Listed here are the maximum atomic spin moment and gap between filled and empty levels of 6 magnesium vacancies in crystals that contain oxygen. All values were obtained from mBJ calculations run in VASP. The structures used were not relaxed with the present method but had been relaxed earlier with r2SCAN.

| crystal | crystal structure | defect | max. spin moment of an atom (μB) | gap between filled and empty levels (eV) |
|---|---|---|---|---|
| RbMgBO3 | P6_3/mmc | Mg vacancy, cell of 35 atoms | 0.17 | 0.02 |
| Mg2SiO4 | spinel | Mg vacancy, cell of 27 atoms | 0.38 | 0.00 |
| Mg5ZnO6 | P31m | Mg vacancy (site 2 of 2), cell of 35 atoms | 0.49 | 0.08 |
| MgO | wurtzite | Mg vacancy, cell of 35 atoms | 0.65 | 0.00 |
| MgZnO2 | R3m | Mg vacancy, cell of 27 atoms | 0.72 | 0.00 |
| Mg4HfTiO8 | P222_1 | Mg vacancy (site 2 of 3), cell of 27 atoms | 0.76 | 1.27 |

In this set of crystals, gap between filled and empty levels and maximum atomic spin moment do not appear to be related in any clear way.